For this screening we calculated the band gap and effective electron mass of 9 crystals that contain bismuth using TPSS as implemented in VASP, and the results are collected in the table. The crystal structures were relaxed beforehand with r2SCAN. The mean atomic mass listed for each crystal is fixed by its formula and is not an outcome of the calculations.

| crystal | band gap (eV) | mean atomic mass (u) | electron mass (mₑ) |
|---|---|---|---|
| La3Al4BiO12 (Im-3m) | 3.932 | 46.28 | 1.082 |
| Ca2NbBiO6 (I4/m) | 2.109 | 47.80 | 0.645 |
| Ba2NbBiO6 (I4/m) | 2.309 | 67.25 | 0.603 |
| Sr2NbBiO6 (I4/m) | 2.232 | 57.31 | 0.592 |
| HfPbBi2O6 (Pmm2) | 1.047 | 89.96 | 0.555 |
| ZrPbBi2O6 (Pmm2) | 1.106 | 81.24 | 0.553 |
| TiPbBi2O6 (Pmm2) | 1.626 | 76.90 | 0.546 |
| BaNaTiBiO6 (F-43m) | 0.970 | 51.32 | 0.352 |
| AlBiO3 (cubic perovskite) | 1.643 | 56.79 | 0.190 |

Crystals with a larger band gap mostly have a larger effective electron mass as well, though the trend is not strict. An exception to this trend shows up with AlBiO3 and HfPbBi2O6. Although AlBiO3 has the larger band gap of the two (1.643 eV against 1.047 eV), its effective electron mass is smaller, at 0.190 mₑ against 0.555 mₑ. At the top of the range, the effective electron mass of La3Al4BiO12 is largest, at 1.082 mₑ. At the bottom sits AlBiO3, with 0.190 mₑ. Replacing one element by heavier members of its group gives Ca2NbBiO6 0.645 mₑ, Sr2NbBiO6 0.592 mₑ, Ba2NbBiO6 0.603 mₑ, with the effective electron mass moving up and down rather than one way. Keep in mind that these calculations say nothing about whether every crystal here can be made. Some are known only on paper.